Fermi velocity and density of states near the Fermi level for a set of crystals of two elements

r2SCAN+rVV10 calculations in VASP 6.6.1 gave the Fermi velocity and density of states near the Fermi level listed here for 9 crystals of two elements.

```
crystal,structure,mean Fermi velocity (×10⁵ m/s),DOS within 0.2 eV of the Fermi level (states/eV per atom)
CuRu3,Pmm2,2.96,1.2
NiO2,fluorite,2.67,0.8
BiSb,P4/mmm,14.46,0.5
Ti3Cu,Cu3Au type,1.62,1.6
RhTe2,CdI2 type,6.40,0.5
NiSe2,CdI2 type,4.74,0.4
GaS,rock salt,8.92,0.4
InPt3,Cu3Au type,4.12,0.7
RuMo,P4/mmm,6.27,1.0
```

Broadly, density of states near the Fermi level and Fermi velocity run opposite, so a higher density of states near the Fermi level usually means a lower Fermi velocity. The trend fails for BiSb against NiSe2. With the higher density of states near the Fermi level (0.5 states/eV per atom against 0.4 states/eV per atom), BiSb has the higher Fermi velocity (14.46 ×10⁵ m/s against 4.74 ×10⁵ m/s). RuMo and InPt3 likewise run against the trend, since the density of states near the Fermi level of RuMo is higher, 1.0 states/eV per atom compared with 0.7 states/eV per atom, while its Fermi velocity is higher, 6.27 ×10⁵ m/s compared with 4.12 ×10⁵ m/s.